# Crystals of space group I-4m2, calculated band gap, density and volume per atom

Using SIESTA 5.4.2 with vdW-DF-C09, we computed the band gap, density and volume per atom of 14 crystals of space group I-4m2. The table gives the values. The column for mean atomic mass came from the formula alone, not from the calculations.

```
crystal,band gap (eV),density (g/cm³),mean atomic mass (u),volume per atom (Å³)
GeBiSbTe4,0.00,6.66,131,32.55
Zn2CdTe3,0.93,5.58,104,31.02
GeBiSbSe4,0.00,6.27,103,27.22
MgZn2Te3,1.50,4.84,90,30.74
Zn3Te2Se,1.19,5.62,88,26.09
NbWO4,0.00,8.48,57,11.12
Al2CuPSe2,1.03,3.92,51,21.62
VWO4,0.00,8.10,50,10.21
TiSnS4,0.20,3.45,49,23.63
GeSnO4,0.64,5.58,43,12.68
ZrGeO4,2.65,4.94,38,12.76
NbFeO4,0.00,4.80,35,12.28
NbMnO4,0.00,4.92,35,11.92
InSi2PO8,0.00,4.61,27,9.90
```

- The volume per atom ranged from 9.90 Å³ for InSi2PO8 to 32.55 Å³ for GeBiSbTe4.
- In most cases, the crystals with the larger volume per atom also showed the higher mean atomic mass.
- ZrGeO4 and NbWO4 went against the tendency. The volume per atom was larger for ZrGeO4 (12.76 Å³) than for NbWO4 (11.12 Å³), while the mean atomic mass of ZrGeO4 (38 u) was lower than that of NbWO4 (57 u).
- The 7 crystals that contain oxygen had a mean volume per atom of 11.55 Å³, the others one of 27.55 Å³.